Calculated defect formation energy and gap between filled and empty levels of point defects in crystals that contain zinc

We calculated the defect formation energy and gap between filled and empty levels for 21 point defects in crystals that contain zinc and collected the results in the table below. The method was PBE, and the program was Quantum ESPRESSO 7.5.

| crystal | crystal structure | defect | defect formation energy (eV) | gap between filled and empty levels (eV) |
|---|---|---|---|---|
| Zn2SiO4 | I-42d | Zn vacancy, cell of 27 atoms | 6.136 | 0.000 |
| Mg4ZnS5 | C2/m | Mg vacancy (site 1 of 2), cell of 29 atoms | 4.990 | 0.000 |
| Mg2ZnO3 | Immm | Li interstitial, cell of 31 atoms | 3.146 | 0.000 |
| MgZn2CdO4 | P3m1 | O vacancy (site 3 of 8), cell of 47 atoms | 3.817 | 0.000 |
| Zn6SeS5 | Cm | H interstitial, cell of 25 atoms | 2.378 | 0.000 |
| Na2ZnS2 | Ibam | Zn-on-Na antisite, cell of 30 atoms | 2.600 | 0.000 |
| InGaZnO4 | R3m | Zn-on-In antisite, cell of 28 atoms | 2.456 | 0.000 |
| MgZn2HgS4 | P3m1 | Hg vacancy, cell of 31 atoms | 2.324 | 0.000 |
| ZnCd2TeSeS | Pmm2 | Zn vacancy (next to 2 S and 2 Te), cell of 23 atoms | 2.677 | 0.000 |
| MgZnGe2O6 | R3 | Mg-on-Ge antisite (site 2 of 2), cell of 40 atoms | 2.085 | 0.029 |
| ZnSe | zinc blende | Zn interstitial, cell of 33 atoms | 4.030 | 0.145 |
| CaZnF4 | I4_1/a | F vacancy, cell of 23 atoms | 5.457 | 0.296 |
| Zn5Se4S | R3m | Zn interstitial, cell of 31 atoms | 2.641 | 0.393 |
| ZnHgS2 | R3m | Zn-on-Hg antisite, cell of 28 atoms | -1.472 | 0.457 |
| ZnCd2HgSe4 | P3m1 | Se vacancy (next to 1 Cd and 3 Hg), cell of 31 atoms | 1.378 | 0.815 |
| ZnCd3SeS3 | P3m1 | S vacancy (site 3 of 3), cell of 31 atoms | 2.777 | 1.145 |
| Zn3AlGaO6 | R3m | Zn interstitial, cell of 34 atoms | 3.307 | 1.183 |
| Mg2ZnCdO4 | P3m1 | O vacancy (next to 3 Cd and 1 Mg), cell of 31 atoms | 2.033 | 1.303 |
| MgZnO2 | P3m1 | O vacancy (site 6 of 6), cell of 35 atoms | 4.220 | 1.346 |
| Zn5SeS4 | I-4 | S vacancy, cell of 29 atoms | 3.551 | 1.874 |
| ZnCdC2O6 | R-3 | Zn-on-Cd antisite, cell of 40 atoms | -0.030 | 3.038 |

In this set of crystals, the gap between filled and empty levels told us little about the defect formation energy. We saw no clear pattern between them.

Each defect was neutral, and each defect energy was taken relative to the pure elements with which atoms were exchanged.